# Computed minimum direct gap and lattice parameter c for crystals of space group I-4 that contain selenium

The following table summarizes the minimum direct gap and lattice parameter c of 8 crystals of space group I-4 that contain selenium, as calculated with VASP at the HSE06 level.

```
crystal      minimum direct gap (eV)    c (Å)
Cu2HgSnSe4                       0.4  11.7265
Cu2ZnSnSe4                       0.9  11.4210
GaInCuAgSe4                      1.1  11.4020
MgCu2GeSe4                       1.4  11.3626
Ga2CuAgSe4                       1.3  11.1475
Al2CuAuSe4                       1.8  11.1232
AlAu2BSe4                        1.3  10.4541
Na2AlBSe4                        3.7   8.8524
```

A larger minimum direct gap is generally accompanied by a smaller lattice parameter c, although the trend is not strict. Contrary to this tendency, MgCu2GeSe4 has a larger minimum direct gap than AlAu2BSe4 (1.4 eV against 1.3 eV), while its lattice parameter c is larger (11.3626 Å against 10.4541 Å). A mean lattice parameter c of 10.1432 Å is obtained for the 3 crystals that contain aluminium, and one of 11.4119 Å for the remaining crystals.